### Calculated Young's modulus and Poisson's ratio of crystals of space group Pm-3m that contain selenium

In this table you will find 11 crystals of space group Pm-3m that contain selenium. I computed their Young's modulus and Poisson's ratio with PET-OMAD-S, running UPET. One column differs from the others: the mean atomic mass is given by the formula, not by the calculations.

| crystal | Young's modulus (GPa) | mean atomic mass (u) | Poisson's ratio |
|---|---|---|---|
| Sc3PbSe4 | 81 | 82.2 | 0.3214 |
| Sn3PbSe4 | 57 | 109.9 | 0.3043 |
| Pb4Se3S | 59 | 137.2 | 0.2992 |
| CdPb3Se4 | 61 | 131.2 | 0.2991 |
| Ba4Se3S | 54 | 102.3 | 0.2729 |
| Na8SeS3 | 40 | 29.9 | 0.2677 |
| Sr4TeSe3 | 65 | 89.4 | 0.2613 |
| Sr3CaSe4 | 72 | 77.4 | 0.2559 |
| Ca4Se3O | 94 | 51.7 | 0.2196 |
| Ca4Te3Se | 64 | 77.8 | 0.2134 |
| Li8SeS3 | 71 | 19.2 | 0.1938 |

If we sort the table by Poisson's ratio, Li8SeS3 comes at one end with 0.1938 and Sc3PbSe4 at the other with 0.3214. On the whole, crystals with a higher Poisson's ratio also have a higher mean atomic mass, though the rule is not strict. Not every pair fits. For Sc3PbSe4 and CdPb3Se4 the Poisson's ratio is 0.3214 and 0.2991, the mean atomic mass 82.2 u and 131.2 u, so Sc3PbSe4 has the lower mean atomic mass in spite of its higher Poisson's ratio. Here is another case that does not fit. Compared with Ca4Te3Se, Na8SeS3 has the higher Poisson's ratio, 0.2677 against 0.2134, and still its mean atomic mass is lower: 29.9 u as opposed to 77.8 u. The 4 crystals that contain lead have a mean Poisson's ratio of 0.3060, the others one of 0.2407.